A survey of density of states near the Fermi level and Fermi velocity in crystals that contain silver

Calculations with PBEsol in PySCF 2.15.1 supplied the density of states near the Fermi level and Fermi velocity for the 10 crystals that contain silver listed here. The column for mean atomic mass stands apart from the others, since it is obtained from the formula alone.

| crystal | mean atomic mass (u) | DOS within 0.2 eV of the Fermi level (states/eV per atom) | mean Fermi velocity (×10⁵ m/s) |
|---|---|---|---|
| AgRu (P4/mmm) | 104 | 1.3 | 4.13 |
| NiAg (P4/mmm) | 83 | 1.2 | 2.85 |
| CoAg (WC type) | 83 | 1.1 | 3.28 |
| InAgAu (half-Heusler) | 140 | 0.4 | 11.68 |
| AlAg (R-3m) | 67 | 0.3 | 9.47 |
| AlCuAg2 (P3m1) | 77 | 0.3 | 8.60 |
| Ag3Sb (Pmm2) | 111 | 0.3 | 9.44 |
| BaAgAs (P-6m2) | 107 | 0.2 | 2.05 |
| AgInTe2 (P3m1) | 119 | 0.2 | 2.93 |
| GaAgC (half-Heusler) | 63 | 0.2 | 6.44 |

The Fermi velocity ranges from 2.05 ×10⁵ m/s for BaAgAs to 11.68 ×10⁵ m/s for InAgAu. Within this set, density of states near the Fermi level and Fermi velocity vary without an evident link.